**Crystals that contain phosphorus: elastic constant C44, band gap, mean nearest-neighbour distance and estimated Vickers hardness**

Calculations with r2SCAN+D3(BJ) in VASP 6.6.1 gave the elastic constant C44, band gap, mean nearest-neighbour distance and estimated Vickers hardness of 11 crystals that contain phosphorus shown in the table.

```
crystal	structure	C44 (GPa)	band gap (eV)	mean nearest-neighbour distance (Å)	estimated Vickers hardness (GPa)
AlGaIn2P4	P3m1	34	1.24	2.4171	6.3
Al4Sb3P	P-43m	46	1.22	2.5112	5.5
In2AsP	P-4m2	43	0.60	2.5747	4.9
BP	zinc blende	204	1.42	1.9544	27.0
Ga2AsP	P-4m2	69	1.53	2.3835	8.0
Al4As3P	P-43m	61	1.67	2.4043	7.1
AlP	zinc blende	68	1.90	2.3598	7.9
GaP	zinc blende	76	1.84	2.3505	8.9
InP	zinc blende	47	1.12	2.5450	5.3
AlP	Pa-3	61	1.55	2.3090	8.9
Al3GaSb2P2	P-4m2	50	1.04	2.4798	6.2
```

Elastic constant C44: maximum 204 GPa for BP, minimum 34 GPa for AlGaIn2P4. In most cases, the higher the elastic constant C44, the higher the estimated Vickers hardness.

One exception: elastic constant C44 is 47 GPa for InP and 34 GPa for AlGaIn2P4, while estimated Vickers hardness is 5.3 GPa for InP and 6.3 GPa for AlGaIn2P4, so the estimated Vickers hardness of InP is lower despite its higher elastic constant C44. In the series BP 204 GPa, AlP (zinc blende) 68 GPa, GaP 76 GPa, InP 47 GPa, one element is replaced by the next heavier member of its group. Elastic constant C44 does not change monotonically.